Computed maximum atomic spin moment and gap between filled and empty levels for point defects in crystals that contain nitrogen

Calculated maximum atomic spin moment and gap between filled and empty levels (method HSE06, code VASP) are tabulated for 20 point defects in crystals that contain nitrogen. Structure relaxation was done separately, with PBEsol, before these calculations.

| crystal | crystal structure | defect | max. spin moment of an atom (μB) | gap between filled and empty levels (eV) |
|---|---|---|---|---|
| GaN | wurtzite | Eu-doped, cell of 36 atoms | 5.944 | 2.7 |
| Y3Sc4N7 | C2/m | Mn-doped, cell of 42 atoms | 3.779 | 0.2 |
| CrH12IN4Cl2 | C2/m | I-on-Cl antisite, cell of 40 atoms | 2.954 | 3.6 |
| Sn3N4 | P31c | Sn vacancy (site 1 of 2), cell of 27 atoms | 0.995 | 0.4 |
| GaInN2 | P3m1 | In vacancy (site 2 of 2), cell of 31 atoms | 0.558 | 0.7 |
| AlGaInN3 | P3m1 | In vacancy (site 2 of 2), cell of 35 atoms | 0.545 | 0.6 |
| GaIn2N3 | P3m1 | In vacancy (site 1 of 4), cell of 35 atoms | 0.531 | 0.8 |
| AlGaIn4N6 | P3m1 | In vacancy (site 3 of 4), cell of 35 atoms | 0.529 | 1.0 |
| Ga2InN3 | P3m1 | N interstitial, cell of 25 atoms | 0.431 | 0.2 |
| Si2GeSn3N8 | Pm | 6.25% C | 0.409 | 1.9 |
| BeSiN2 | I-42d | C-doped, cell of 32 atoms | 0.354 | 1.2 |
| Al5GaN6 | P31m | 20% Cd | 0.276 | 0.0 |
| ScGaInN3 | Imm2 | N interstitial, −2.4% biaxial strain in the (001) plane, cell of 31 atoms | 0.267 | 1.6 |
| Cs2LiIrC6N6 | Fm-3m | Cs vacancy, cell of 31 atoms | 0.266 | 0.0 |
| Na3Ca2LiI2N2 | Fmmm | Sb-doped, cell of 30 atoms | 0.216 | 1.2 |
| ScAlGa2N4 | Pm | Pb-doped, cell of 32 atoms | 0.210 | 0.8 |
| HfGe5N8 | I-4 | N vacancy (next to 2 Ge and 1 Hf), cell of 27 atoms | 0.147 | 0.7 |
| Al2PN | R3m | P vacancy, cell of 27 atoms | 0.135 | 0.6 |
| Si2Ge3SnN8 | R3m | Al-doped, cell of 28 atoms | 0.096 | 0.0 |
| Li4NF | I4_1/a | F vacancy, cell of 23 atoms | 0.038 | 0.8 |

The largest maximum atomic spin moment belongs to Eu-doped GaN and the smallest maximum atomic spin moment to the F vacancy in Li4NF. The maximum atomic spin moment does not follow the gap between filled and empty levels in any clear way.